# A table of Poisson's ratio, formation energy and density for crystals that contain nickel

Here are 10 crystals that contain nickel, each with its Poisson's ratio, formation energy and density as calculated with SevenNet-0 in SevenNet.

```
crystal      structure  Poisson's ratio  formation energy (eV/atom)  density (g/cm³)
NiIrSi2           Pmm2           0.3854                     −0.5675            9.963
NiRuSi4           R-3m           0.4879                     −0.3972            5.264
Fe3NiB4             Pm           0.3516                     −0.3863            7.055
MnZnNiRh          Pmmm           0.4171                     −0.2361            8.865
Fe5Ni3            Cmmm           0.3817                     −0.0333            8.258
Fe4Ni             Fmmm           0.2045                      0.0101            8.236
Ni2CuAg3Sn2      P-4m2           0.4323                      0.0129            9.512
NiCu3PtIr         P3m1           0.3699                      0.0170           13.358
Co3Ni3Ir           R3m           0.3660                      0.0791           11.022
Ni2Ru3          P4/mmm           0.4213                      0.1313           10.935
```

There is no obvious link between the formation energy and the Poisson's ratio here.